The following 7 crystals of space group R3m were calculated with PBE0 in the unnamed code, and the table gives their minimum direct gap and lattice parameter a.

| crystal | minimum direct gap (eV) | a (Å) |
|---|---|---|
| Ga2In5P7 | 2.1 | 4.08 |
| Ga2In5As7 | 1.0 | 4.23 |
| AlGa3P4 | 3.3 | 3.86 |
| CdO | 1.7 | 3.62 |
| Ga3AlN4 | 4.2 | 3.16 |
| Ga3AlAs4 | 2.1 | 4.01 |
| ZnO | 3.2 | 3.24 |

Of the crystals listed, Ga2In5As7 has the largest lattice parameter a, at 4.23 Å, and Ga3AlN4 the smallest, at 3.16 Å. There is a tendency for the minimum direct gap to be smaller in crystals whose lattice parameter a is larger, with some exceptions. Ga2In5P7 and CdO do not follow this tendency. Ga2In5P7 has the larger lattice parameter a (4.08 Å against 3.62 Å), but its minimum direct gap (2.1 eV) is larger than that of CdO (1.7 eV).